**Crystals of three elements, net spin moment per atom and formation energy**

The numbers in this table are calculated, not measured: net spin moment per atom and formation energy for 8 crystals of three elements, from PBE+U runs in VASP.

```
crystal,net moment per atom (μB),formation energy (eV/atom)
VTl5F8 (R-3m),0.1,-2.354
FePtF4 (I4/mcm),0.0,-1.800
K14Fe2O9 (P1),0.0,-1.306
ZnNi4O7 (C2/c),0.0,-0.899
TlNi2F6 (P4_2/mnm),0.0,-2.170
Y3VO7 (C222_1),0.0,-3.530
FeNi6O8 (R-3m),0.3,-1.253
FeReO5 (P4/n),0.0,-1.813
```

The formation energy of ZnNi4O7 is highest in the table at -0.899 eV/atom, while that of Y3VO7 is lowest at -3.530 eV/atom. In this table, formation energy and net spin moment per atom don't show any clear relation. Among the crystals, 3 contain nickel. Their mean formation energy is -1.441 eV/atom, against -2.161 eV/atom for the remaining ones.